Crystals that contain sulfur: density of states near the Fermi level and mean nearest-neighbour distance

Calculated with LDA in SIESTA, the density of states near the Fermi level and mean nearest-neighbour distance of 11 crystals that contain sulfur are listed here.

| crystal | DOS within 0.2 eV of the Fermi level (states/eV per atom) | mean nearest-neighbour distance (Å) |
|---|---|---|
| Cd2Ge2TeS3 (Pmmm) | 0.120 | 2.70 |
| Sn2TeSeS2 (P3m1) | 0.244 | 2.71 |
| AgGaS2 (P-6m2) | 0.378 | 2.35 |
| NbSnSeS3 (P3m1) | 0.419 | 2.54 |
| TaWSe2S2 (P3m1) | 0.434 | 2.46 |
| NbWTeS3 (P3m1) | 0.457 | 2.48 |
| NiS (R3m) | 0.458 | 2.19 |
| TiNbSeS3 (P3m1) | 0.508 | 2.45 |
| Pt2TeS (R3m) | 0.527 | 2.47 |
| ZrTaTeS3 (P3m1) | 0.758 | 2.55 |
| TaTeS (P-6m2) | 1.105 | 2.62 |

Knowing the mean nearest-neighbour distance of a crystal here says little about its density of states near the Fermi level. Mean nearest-neighbour distance ranges from 2.19 Å for NiS to 2.71 Å for Sn2TeSeS2.